Below are 20 point defects in crystals that contain sulfur. Their substitution energy and maximum atomic spin moment were calculated using PBE+D3(BJ) as implemented in GPAW.

```
crystal    crystal structure                      defect  substitution energy (eV)  max. spin moment of an atom (μB)
Mo2Se3S                 P3m1  Fe-doped, cell of 24 atoms                      2.27                              1.86
HfSnS4                 P-3m1   V-doped, cell of 24 atoms                     −0.28                              0.92
AlPS4                   P222   F-doped, cell of 24 atoms                     −1.97                              0.20
NbWSe2S2               P-6m2   V-doped, cell of 24 atoms                      0.36                              0.84
Sc2CuSeS3              P-6m2  Sb-doped, cell of 28 atoms                      2.69                              0.18
VMoS4                  P-6m2  Sc-doped, cell of 24 atoms                     −0.19                              0.00
VSeS                  P6_3mc  Cl-doped, cell of 24 atoms                     −0.34                              0.67
WMoS4                  P-3m1  Bi-doped, cell of 48 atoms                      6.58                              0.18
VMoSeS3                 P3m1   P-doped, cell of 24 atoms                      1.27                              0.68
NbVW2S8                 Pmm2   P-doped, cell of 24 atoms                      1.84                              0.80
HfNbS4                 P-3m1   V-doped, cell of 24 atoms                      0.69                              1.49
Ta2ZnS4                P-3m1  Ni-doped, cell of 28 atoms                     −0.34                              0.48
TaVS4                  P-6m2  Sb-doped, cell of 24 atoms                      4.68                              0.79
WSeS                   P-6m2  Bi-doped, cell of 36 atoms                      2.95                              0.11
VWTe2S2                P-6m2  Nb-doped, cell of 24 atoms                     −0.04                              0.00
WMoSeS3                 P3m1  Fe-doped, cell of 24 atoms                      2.48                              1.74
VWS4                   P-6m2  Nb-doped, cell of 24 atoms                     −0.57                              0.74
TiMoTe2S2              P-6m2   P-doped, cell of 24 atoms                      0.45                              0.14
VMoSe2S2               P-6m2   I-doped, cell of 24 atoms                      0.34                              0.00
TiWTe2S2               P-6m2  Sb-doped, cell of 24 atoms                      0.33                              0.11
```

Averaged over the 3 crystals that contain tellurium, the maximum atomic spin moment is 0.08 μB. For the others it is 0.69 μB. The values give no clear sign that substitution energy and maximum atomic spin moment are connected in this set. Defect energies refer to neutral defects, with atoms exchanged with the pure elements.